The table lists the distance to the site's neighbours and change in volume per atom of 11 gallium-doped crystals, all calculated with r2SCAN in the unnamed plane-wave code.

| crystal | crystal structure | defect | mean distance to neighbours (Å) | change in volume (%) |
|---|---|---|---|---|
| In2CoAu2 | P3m1 | Ga-doped, cell of 30 atoms | 2.85 | 1.077 |
| Sr2TaAlO6 | Fm-3m | Ga-doped, cell of 40 atoms | 1.95 | 1.056 |
| MnCo2Si | Heusler | Ga-doped, cell of 32 atoms | 2.47 | 0.509 |
| W3MoSi8 | C2/m | Ga-doped, cell of 36 atoms | 2.64 | 0.459 |
| Al2NiPt | I4/mmm | Ga-doped, cell of 32 atoms | 2.79 | 0.383 |
| Al2Pt | antifluorite | Ga-doped, cell of 48 atoms | 2.63 | 0.341 |
| MnPt3 | Cu3Au type | Ga-doped, cell of 32 atoms | 2.76 | 0.057 |
| TiAlCo2 | Heusler | Ga-doped, cell of 32 atoms | 2.52 | −0.049 |
| La3SnO3 | C2/m | Ga-doped, cell of 28 atoms | 3.86 | −0.975 |
| In7Sb3As4 | C2 | Ga-doped, cell of 28 atoms | 2.55 | −1.563 |
| In2O3 | R-3c | Ga-doped, cell of 30 atoms | 2.05 | −2.182 |

At 3.86 Å, the distance to the site's neighbours of Ga-doped La3SnO3 is the largest in the set. That of Ga-doped Sr2TaAlO6, 1.95 Å, is the smallest. The distance to the site's neighbours gives no clear indication of the change in volume per atom here. Consider Ga-doped TiAlCo2 and Ga-doped In7Sb3As4: the distances to the site's neighbours are nearly equal, 2.52 Å and 2.55 Å, but the changes in volume per atom are −0.049 % and −1.563 %.